**Longitudinal speed of sound, maximum zone-centre phonon frequency without LO shift and transverse speed of sound, computed for crystals that contain zirconium**

Here are 8 crystals that contain zirconium, and for each one we've got the longitudinal speed of sound, maximum zone-centre phonon frequency without LO shift and transverse speed of sound, computed with PET-MAD-S 1.6 using UPET 0.3.1.

```json
[
  {"crystal": "Zr3GeO8 (Pmmm)", "longitudinal speed of sound (km/s)": 7.93, "max. phonon at Γ, no LO shift (cm⁻¹)": 845.43, "transverse speed of sound (km/s)": 4.209},
  {"crystal": "Zr6CN3 (R3)", "longitudinal speed of sound (km/s)": 6.93, "max. phonon at Γ, no LO shift (cm⁻¹)": 565.72, "transverse speed of sound (km/s)": 4.124},
  {"crystal": "ZrHfNbN3 (I4mm)", "longitudinal speed of sound (km/s)": 6.26, "max. phonon at Γ, no LO shift (cm⁻¹)": 554.72, "transverse speed of sound (km/s)": 3.454},
  {"crystal": "ZrHf2NbN4 (Cmmm)", "longitudinal speed of sound (km/s)": 5.91, "max. phonon at Γ, no LO shift (cm⁻¹)": 515.17, "transverse speed of sound (km/s)": 3.200},
  {"crystal": "ZrTaSi2 (Cmmm)", "longitudinal speed of sound (km/s)": 4.76, "max. phonon at Γ, no LO shift (cm⁻¹)": 359.48, "transverse speed of sound (km/s)": 2.167},
  {"crystal": "ZrWSe4 (Pc)", "longitudinal speed of sound (km/s)": 4.25, "max. phonon at Γ, no LO shift (cm⁻¹)": 268.94, "transverse speed of sound (km/s)": 2.087},
  {"crystal": "MgZr2Hf (Pmm2)", "longitudinal speed of sound (km/s)": 3.91, "max. phonon at Γ, no LO shift (cm⁻¹)": 251.05, "transverse speed of sound (km/s)": 2.014},
  {"crystal": "ZrPtGe2 (Pmn2_1)", "longitudinal speed of sound (km/s)": 3.95, "max. phonon at Γ, no LO shift (cm⁻¹)": 241.79, "transverse speed of sound (km/s)": 1.826}
]
```

Every crystal sits in the same place whether you sort by maximum zone-centre phonon frequency without LO shift or by transverse speed of sound. Zr3GeO8 has the highest transverse speed of sound here, 4.209 km/s. At the other end is ZrPtGe2, with 1.826 km/s.